### Formation energy and volume per atom across crystals that contain germanium

For 11 crystals that contain germanium we have calculated the formation energy and volume per atom with PBE, and the runs were done in Quantum ESPRESSO 7.5. The results are tabulated below.

| crystal | structure | formation energy (eV/atom) | volume per atom (Å³) |
|---|---|---|---|
| TiGe3O8 | C2/m | -1.9301 | 9.896 |
| TiGeO3 | Amm2 | -2.1868 | 12.670 |
| Ti4ZnGeC2 | P-6m2 | -0.7264 | 13.661 |
| TiMoSiGe | P3m1 | -0.3025 | 15.602 |
| TiPtSiGe | Pmn2_1 | -0.5386 | 16.147 |
| HfGeN2O | Cc | -1.2615 | 17.592 |
| Ge3SeS2 | I4/mmm | -0.2036 | 20.993 |
| AuHg2PtGe2 | R-3m | -0.0456 | 22.108 |
| Na6GeTe | P-6m2 | -0.3359 | 29.782 |
| GePb2 | I-4m2 | 0.2674 | 36.751 |
| GePb7 | P-43m | 0.2716 | 41.212 |

- On the whole, crystals with a larger volume per atom also have a higher formation energy. The tendency is not without exceptions.
- Compare HfGeN2O and TiMoSiGe. Although HfGeN2O has the larger volume per atom (17.592 Å³, with 15.602 Å³ for TiMoSiGe), its formation energy is lower, at -1.2615 eV/atom against -0.3025 eV/atom.
- The volume per atom is largest for GePb7 (41.212 Å³) and smallest for TiGe3O8 (9.896 Å³).